## Table: surface energy, electron affinity and ionisation energy of films that contain lutetium

The table below lists the surface energy, electron affinity and ionisation energy of 14 films that contain lutetium, calculated with PBE in CP2K.

| crystal | crystal structure | film | surface energy (J/m²) | electron affinity (eV) | ionisation energy (eV) |
|---|---|---|---|---|---|
| LuTiClO3(100) | C2/m | 4.8 Å | 0.76 | 4.26 | 6.7 |
| LuYSe2F2(11-20) | R-3m | 4.0 Å | 0.40 | 3.70 | 6.3 |
| LuTaO4(010) | Pc | 5.1 Å | 0.68 | 3.61 | 7.5 |
| LuScPt2Bi2(11-20) | R3m | 4.7 Å | 0.92 | 3.59 | 3.7 |
| LuY2Ni3Sb3(11-20) | P3m1 | 9.0 Å | 1.25 | 3.44 | 3.5 |
| LuN(001) | rock salt | 7.1 Å | 1.15 | 2.93 | 3.1 |
| Lu2Si3N4O3(100) | P-42_1m | 3.8 Å | 1.72 | 2.88 | 5.4 |
| LuF3(11-20) | P-3m1 | 7.7 Å | 0.38 | 1.82 | 8.3 |
| NaLuO2(001) | I4_1/amd | 5.0 Å | 0.85 | 1.65 | 4.5 |
| LuYO3(11-20) | P3m1 | 5.4 Å | 1.50 | 1.61 | 3.9 |
| KLuF4(11-20) | R-3m | 3.9 Å | 0.21 | 1.33 | 7.3 |
| La2LuYO6(010) | Cm | 5.7 Å | 1.12 | 1.31 | 3.9 |
| LaLuO3(010) | P2_1/m | 5.6 Å | 1.15 | 1.30 | 3.7 |
| La3LuO6(11-20) | P3m1 | 7.7 Å | 0.92 | 1.20 | 3.9 |

Of the crystals in the table, Lu2Si3N4O3(100) has the highest surface energy (1.72 J/m²) and KLuF4(11-20) the lowest surface energy (0.21 J/m²). The ionisation energy and the surface energy broadly move in opposite directions. A crystal with a higher ionisation energy will usually have a lower surface energy, though not always. Lu2Si3N4O3(100) and LuScPt2Bi2(11-20) go against this tendency. The ionisation energy is higher for Lu2Si3N4O3(100) (5.4 eV) than for LuScPt2Bi2(11-20) (3.7 eV), whereas the surface energy of Lu2Si3N4O3(100), 1.72 J/m², is higher than that of LuScPt2Bi2(11-20), 0.92 J/m². Averaged over the 3 crystals that contain fluorine, the surface energy is 0.33 J/m². The remaining crystals average 1.09 J/m².